For this report I calculated the distance to the site's neighbours and change in volume per atom of 11 point defects in crystals that contain molybdenum, using GFN1-xTB in tblite, and the results are gathered in the table below.

<table>
<tr><th>crystal</th><th>crystal structure</th><th>defect</th><th>mean distance to neighbours (Å)</th><th>change in volume (%)</th></tr>
<tr><td>Mo2SeS3</td><td>Cm</td><td>25% Ta</td><td>2.483</td><td>-3.45</td></tr>
<tr><td>WMoSe3S</td><td>Pmn2_1</td><td>16.7% P</td><td>2.494</td><td>-2.60</td></tr>
<tr><td>MoSe2</td><td>R3m</td><td>P-doped, −0.75% biaxial strain in the (0001) plane, cell of 36 atoms</td><td>2.513</td><td>-1.61</td></tr>
<tr><td>NbMo3Se8</td><td>Imm2</td><td>W-doped, cell of 24 atoms</td><td>2.526</td><td>-0.89</td></tr>
<tr><td>WMo3Se4S4</td><td>P3m1</td><td>6.25% As</td><td>2.573</td><td>-0.81</td></tr>
<tr><td>MoS2</td><td>P6_3/mmc</td><td>6.25% As, +2% biaxial strain in the (0001) plane</td><td>2.605</td><td>-1.13</td></tr>
<tr><td>W3MoSe4S4</td><td>Cm</td><td>25% Cl</td><td>2.675</td><td>0.99</td></tr>
<tr><td>W3MoSe8</td><td>Pmm2</td><td>Te-doped, cell of 24 atoms</td><td>2.714</td><td>0.11</td></tr>
<tr><td>InMo6Se8</td><td>R-3</td><td>Br-doped, cell of 30 atoms</td><td>2.757</td><td>1.56</td></tr>
<tr><td>Mo4Se3S5</td><td>Pm</td><td>10% Cl</td><td>2.828</td><td>1.84</td></tr>
<tr><td>Mo4SeS7</td><td>Cm</td><td>14.3% Cl</td><td>2.858</td><td>3.35</td></tr>
</table>

Broadly speaking, the change in volume per atom and the distance to the site's neighbours rise together, though there are some exceptions. W-doped NbMo3Se8 and MoS2 with 6.25% As are a case where the tendency fails, since W-doped NbMo3Se8 has the larger change in volume per atom (-0.89 % compared with -1.13 %) but a distance to the site's neighbours that is smaller (2.526 Å compared with 2.605 Å).